Below, the table shows the change in volume per atom and substitution energy of 7 point defects in crystals that contain oxygen, as we calculate them with PBEsol in VASP 6.6.1.

| crystal | crystal structure | defect | change in volume (%) | substitution energy (eV) |
|---|---|---|---|---|
| SiO2 | I-42d | H-doped, cell of 24 atoms | 6.01 | 6.76 |
| SnO2 | P4_2/mnm | N-doped, −0.8% biaxial strain in the (001) plane, cell of 24 atoms | 0.50 | 4.59 |
| GaIn3O6 | R3 | W-doped, cell of 40 atoms | 1.07 | 1.62 |
| CsRbSb2O6 | Fm-3m | Sr-doped, cell of 40 atoms | 0.08 | -5.01 |
| Mg3CdO4 | P4/mmm | Cl-doped, −1% biaxial strain in the (001) plane, cell of 32 atoms | 9.15 | 4.95 |
| Ag5IO6 | R-3c | Cu-doped, cell of 24 atoms | 0.54 | 0.04 |
| GaCuSn2O6 | R3 | Pb-doped, cell of 40 atoms | 3.55 | 2.46 |

Crystals with a larger change in volume per atom tend to have a higher substitution energy as well. Compared with N-doped SnO2, W-doped GaIn3O6 goes against the trend. It has a larger change in volume per atom, 1.07 % instead of 0.50 %, and still its substitution energy of 1.62 eV is lower than the 4.59 eV of N-doped SnO2.